Computed data for crystals that contain silver: density and mean nearest-neighbour distance

For 9 crystals that contain silver, the table gives the density and mean nearest-neighbour distance as calculated with r2SCAN-L in VASP.

| crystal | structure | density (g/cm³) | mean nearest-neighbour distance (Å) |
|---|---|---|---|
| Ag2Au | Cmcm | 12.8 | 2.92 |
| Ag3Sn | Pmmn | 9.5 | 2.98 |
| NbAg | CsCl type | 9.2 | 2.86 |
| Ga2Cu3Ag | P3m1 | 8.5 | 2.60 |
| In2Ag2TeSe3 | C2 | 5.6 | 2.66 |
| CdAg2SnSe4 | I-42m | 5.6 | 2.61 |
| Al5Ag | C2/m | 4.1 | 2.82 |
| Zn2AlAgS4 | I-42m | 4.0 | 2.31 |
| Cu2AgC3S3N3 | Cm | 3.0 | 1.50 |

The crystals with a larger mean nearest-neighbour distance mostly also have a higher density. Compared with Ga2Cu3Ag, Al5Ag has the larger mean nearest-neighbour distance (2.82 Å against 2.60 Å), yet its density is lower, at 4.1 g/cm³ against 8.5 g/cm³. Nearly equal mean nearest-neighbour distance does not imply similar density: NbAg and Al5Ag have 2.86 Å and 2.82 Å, but 9.2 g/cm³ and 4.1 g/cm³.